Table: density of states near the Fermi level and maximum atomic spin moment of point defects in crystals that contain cobalt

The table below lists the density of states near the Fermi level and maximum atomic spin moment of 7 point defects in crystals that contain cobalt, all calculated with vdW-DF-cx in SIESTA 5.4.2. The calculations started from structures already relaxed with PBE.

| crystal | crystal structure | defect | DOS within 0.4 eV of the Fermi level (states/eV per atom) | max. spin moment of an atom (μB) |
|---|---|---|---|---|
| Co23B6 | Fm-3m | C interstitial, cell of 30 atoms | 1.1 | 1.865 |
| Fe2CoNi3Pt2 | C2/m | 25% Zn | 1.0 | 2.946 |
| AlCo2Ni | I4/mmm | 20% Cd | 1.2 | 1.333 |
| Co2NiSi6 | P-3m1 | Co-on-Si antisite (next to 4 Co), cell of 36 atoms | 0.3 | 0.696 |
| Zr2FeCo3 | R-3m | 25% Na | 1.1 | 2.130 |
| Fe2CoPt | Pmm2 | Ag-doped, cell of 24 atoms | 0.8 | 2.822 |
| Ta4Co2N | Fd-3m | B interstitial, cell of 29 atoms | 0.9 | 0.595 |

No clear tendency linked the maximum atomic spin moment to the density of states near the Fermi level among these crystals. Of the crystals in the table, AlCo2Ni with 20% Cd had the highest density of states near the Fermi level (1.2 states/eV per atom) and the Co-on-Si antisite in Co2NiSi6 the lowest density of states near the Fermi level (0.3 states/eV per atom).